**Table of band gap on the k-point mesh and maximum atomic spin moment for crystals that contain fluorine**

We calculated the band gap on the k-point mesh and maximum atomic spin moment of 15 crystals that contain fluorine. The method was r2SCAN, and the program was VASP. The crystal structures were relaxed beforehand with PBE+U. Zero stands for any gap under 0.1 eV.

| crystal | gap on the k-point mesh (eV) | max. spin moment of an atom (μB) |
|---|---|---|
| NiCu2F6 (P4_2/mnm) | 0.00 | 1.7 |
| LiNiPtF6 (P4_2nm) | 0.70 | 1.8 |
| Rb2Cd3NiF10 (P-1) | 1.91 | 1.8 |
| V3BiO4F6 (I4/mmm) | 0.11 | 1.8 |
| NiAg5F8 (R-3m) | 0.00 | 1.8 |
| CrAgOF3 (P2_1) | 0.13 | 2.6 |
| Rb3NaCo2F8 (P-3m1) | 2.30 | 2.7 |
| K3NaCo2F8 (P-3m1) | 2.23 | 2.7 |
| NaLaCo2F8 (I422) | 1.65 | 2.8 |
| BaCrCuF7 (C2) | 1.14 | 2.9 |
| Rb2Cr3TlF12 (R-3m) | 1.96 | 2.9 |
| LaCoF6 (P4_2/mcm) | 1.02 | 3.2 |
| Ta2Fe2O6F (Imma) | 0.00 | 3.7 |
| Rb2KFe2F7 (I4/mmm) | 1.32 | 3.7 |
| CsInFeF6 (Imma) | 0.39 | 3.7 |

In this table, the band gap on the k-point mesh and the maximum atomic spin moment show no clear relation. A calculated result does not mean the crystal can be made. Some of the crystals here are known only on paper.